Tabulated are calculated formation energy and band gap (LDA, GPAW 26.7.0) for 8 crystals that contain oxygen.

```
crystal            formation energy (eV/atom)  band gap (eV)
CaTiO3 (I4/mcm)                       -3.5148            2.4
HfSiO4 (F-43m)                        -3.2311            4.7
Al3InO6 (R3)                          -2.9752            3.9
ZrGeO3 (Amm2)                         -2.6605            2.4
CsW2O6 (Fd-3m)                        -2.5366            0.0
K3TaSb2O9 (P-3m1)                     -2.2988            1.5
Rb4WSeO6 (P3)                         -1.8401            2.3
SnO2 (P3_221)                         -1.5942            1.4
```

Where the formation energy is higher, the band gap is usually smaller. The trend does not hold for Rb4WSeO6 and CsW2O6: with a higher formation energy (-1.8401 eV/atom against -2.5366 eV/atom), Rb4WSeO6 has a larger band gap (2.3 eV against 0.0 eV). The formation energy is highest for SnO2, at -1.5942 eV/atom, and lowest for CaTiO3, at -3.5148 eV/atom.